We ran r2SCAN+D3(BJ) calculations in the unnamed code for 9 point defects in crystals that contain sulfur and report their distance to the site's neighbours and change in volume per atom in the following table.

```
crystal     crystal structure                      defect  mean distance to neighbours (Å)  change in volume (%)
Bi2Te2S                  R-3m  Sb-doped, cell of 35 atoms                            2.979                  -1.2
Sb2AsS2                  C2/m  Si-doped, cell of 30 atoms                            2.543                  -0.1
Ga8Se5S3                 P3m1  Ge-doped, cell of 48 atoms                            2.470                   0.4
HfS2                CdI2 type                    12.5% Ge                            2.758                  -2.7
MoS2                 P6_3/mmc   K-doped, cell of 24 atoms                            2.736                   5.3
Sb2S3                    Pnma  As-doped, cell of 40 atoms                            2.685                   0.2
WS2                  P6_3/mmc  Gd-doped, cell of 24 atoms                            2.591                   4.4
TiMoSe2S2                P3m1   P-doped, cell of 24 atoms                            2.392                  -0.8
Zr2Sn2SeS7               P3m1                    3.57% Br                            2.804                   0.4
```

Of all entries, Sb-doped Bi2Te2S has the largest distance to the site's neighbours (2.979 Å), while P-doped TiMoSe2S2 has the smallest (2.392 Å). Sorting by the distance to the site's neighbours does not put the change in volume per atom in any recognisable order here. Although the distance to the site's neighbours of HfS2 with 12.5% Ge (2.758 Å) is close to that of K-doped MoS2 (2.736 Å), their change in volume per atom differs clearly, -2.7 % for HfS2 with 12.5% Ge and 5.3 % for K-doped MoS2.